## Crystals of space group P4/mmm that contain nickel: formation energy, basal-plane Drude plasma energy, c-axis phonon-limited resistivity at 300 K and electron mean free path at 300 K

This table holds formation energy, basal-plane Drude plasma energy, c-axis phonon-limited resistivity at 300 K and electron mean free path at 300 K for 10 crystals of space group P4/mmm that contain nickel. The calculations used r2SCAN as implemented in the unnamed plane-wave code.

<table>
<tr><th>crystal</th><th>formation energy (eV/atom)</th><th>basal-plane Drude plasma energy (eV)</th><th>c-axis phonon-limited resistivity at 300 K (μΩ cm)</th><th>electron mean free path at 300 K (nm)</th></tr>
<tr><td>TiAl3Ni2</td><td>-0.611</td><td>4.7</td><td>16.74</td><td>9.96</td></tr>
<tr><td>TiAl2Ni</td><td>-0.585</td><td>4.2</td><td>12.97</td><td>11.24</td></tr>
<tr><td>Al3NiRu2</td><td>-0.734</td><td>6.0</td><td>13.92</td><td>11.84</td></tr>
<tr><td>NbAl3Ni2</td><td>-0.588</td><td>4.8</td><td>13.02</td><td>12.38</td></tr>
<tr><td>TaAl3Ni2</td><td>-0.560</td><td>4.7</td><td>13.75</td><td>12.38</td></tr>
<tr><td>NiCu2Pt</td><td>-0.067</td><td>6.5</td><td>6.66</td><td>14.25</td></tr>
<tr><td>In4NiAg</td><td>-0.123</td><td>7.3</td><td>9.68</td><td>14.92</td></tr>
<tr><td>In4NiAu</td><td>-0.248</td><td>7.3</td><td>7.78</td><td>17.09</td></tr>
<tr><td>Al3Ni2Ru</td><td>-0.714</td><td>5.9</td><td>13.49</td><td>17.16</td></tr>
<tr><td>In4NiCu</td><td>-0.138</td><td>7.7</td><td>5.77</td><td>19.35</td></tr>
</table>

A higher basal-plane Drude plasma energy tends to go with a longer electron mean free path at 300 K. NiCu2Pt is an exception. Its basal-plane Drude plasma energy is higher than that of Al3Ni2Ru (6.5 eV against 5.9 eV), but its electron mean free path at 300 K is shorter (14.25 nm against 17.16 nm).

The highest basal-plane Drude plasma energy is found for In4NiCu (7.7 eV), the lowest basal-plane Drude plasma energy for TiAl2Ni (4.2 eV). For the 3 crystals that contain indium, the basal-plane Drude plasma energy averages 7.4 eV. The remaining crystals average 5.3 eV.